## Calculated surface energy, ionisation energy and minimum direct gap of films that contain barium

The table below lists the surface energy, ionisation energy and minimum direct gap of 8 films that contain barium, all of which were calculated with PBEsol in VASP.

| crystal | crystal structure | film | surface energy (J/m²) | ionisation energy (eV) | minimum direct gap (eV) |
|---|---|---|---|---|---|
| BaSeO3(010) | P2_1/m | 11.3 Å | 0.48 | 6.14 | 3.45 |
| BaZn2P2(101) | I4/mmm | 7.6 Å | 0.72 | 4.60 | 0.70 |
| BaSrHfTiO6(100) | I-4 | 8.5 Å | 1.22 | 6.02 | 2.90 |
| Ba2TaBiO6(010) | C2/m | 6.0 Å | 0.57 | 5.32 | 2.96 |
| BaTiSe3(11-20) | P3m1 | 9.0 Å | 0.07 | 3.97 | 0.91 |
| BaAl2Te4(100) | I422 | 16.9 Å | 0.22 | 5.39 | 1.67 |
| K5Ba2Sb3(100) | I4/mmm | 11.6 Å | 0.31 | 2.55 | 0.42 |
| BaWO4(110) | I4_1/amd | 8.5 Å | 0.40 | 7.17 | 4.28 |

- The calculated ionisation energy reaches its largest value for BaWO4(110), namely 7.17 eV, and its smallest for K5Ba2Sb3(100), namely 2.55 eV.
- On the whole, the ionisation energy is higher where the minimum direct gap is larger, even if not every pair of crystals follows this pattern.
- An exception to the trend appears when Ba2TaBiO6(010) is compared with BaSrHfTiO6(100). The minimum direct gap of Ba2TaBiO6(010), 2.96 eV, is larger than that of BaSrHfTiO6(100), 2.90 eV, and still its ionisation energy is lower, 5.32 eV against 6.02 eV.
- Averaged over the 4 crystals that contain oxygen, the ionisation energy comes to 6.16 eV, compared with 4.13 eV for the others.